Listed below are 8 crystals of space group Pnma that contain iridium, each with its lattice parameter b and lattice parameter c as calculated with PET-OMAD-S in UPET 0.3.1.

| crystal | b (Å) | c (Å) |
|---|---|---|
| TaIrSi | 3.770 | 7.2558 |
| AlIr | 2.915 | 6.5345 |
| ZrIrSi | 3.946 | 7.3735 |
| GaIr | 4.073 | 5.4102 |
| NbIrGe | 3.879 | 7.3885 |
| IrSi | 3.206 | 6.2927 |
| IrGe | 3.549 | 6.2345 |
| NbIrSi | 3.783 | 7.2617 |

Within this set, knowing the lattice parameter c gives no clear indication of the lattice parameter b. Across the table, the lattice parameter c is largest for NbIrGe (7.3885 Å) and smallest for GaIr (5.4102 Å).